This entry recorded the elastic constant C44, transverse speed of sound and longitudinal speed of sound of 10 crystals that contain niobium. All values were calculated at the PBE level with GPAW.

```
crystal	C44 (GPa)	transverse speed of sound (km/s)	longitudinal speed of sound (km/s)
NbTe4 (P4/mcc)	13.27	1.767	3.0
Li3NbS4 (P-43m)	3.74	1.955	3.4
Nb3Au (Pm-3n)	43.25	2.444	5.0
NbW2 (I4/mmm)	105.35	2.745	5.2
NbRe2 (I4/mmm)	137.36	2.852	5.4
NbWMo2 (Heusler)	93.31	3.059	5.8
NbIr3 (Cu3Au type)	248.14	3.327	5.6
NbAlRu2 (Heusler)	113.24	3.617	6.6
NbMnAlCo (F-43m)	112.63	3.902	6.9
ZrNbC2 (P4/mmm)	172.59	5.183	8.5
```

Crystals with a higher elastic constant C44 tended to have a higher transverse speed of sound as well. The tendency did not hold for NbRe2 and NbMnAlCo. With a higher elastic constant C44 (137.36 GPa against 112.63 GPa), NbRe2 nevertheless had the lower transverse speed of sound of the two (2.852 km/s against 3.902 km/s). NbIr3 showed the highest elastic constant C44 in the table (248.14 GPa), while the lowest elastic constant C44, 3.74 GPa, was found for Li3NbS4.